### Calculated band gaps of crystals that contain tellurium

Calculated band gaps (method rev-vdW-DF2, code CP2K 2026.2) are tabulated for 12 crystals that contain tellurium. The structures used here come from an earlier relaxation with PBE. No calculation is involved in the mean atomic mass. It is fixed by the formula.

```
crystal         structure  mean atomic mass (u)  band gap (eV)
Ge4Te2SeS            Pmm2                    82           0.21
ZnTe          zinc blende                    96           0.94
Rb2NiTe2             Immm                    97           0.33
Ge3PbTe2SeS          Pmm2                    99           0.16
ReMoTe2S2            Imm2                   100           0.00
Ga2In3Te3Se2         C2/m                   102           0.00
Ge2Pb2Te2SeS         Pmm2                   116           0.23
RuTe2                Pnnm                   119           0.37
InTe               I4/mcm                   121           0.00
InAuTeSe              R3m                   130           0.00
GePb3Te2SeS          Pmm2                   133           0.50
Pb4Te2SeS            Pmm2                   149           0.37
```

The band gap does not follow the mean atomic mass in any clear way. With almost equal mean atomic masses, 96 u and 97 u, ZnTe and Rb2NiTe2 still differ clearly in band gap: 0.94 eV against 0.33 eV.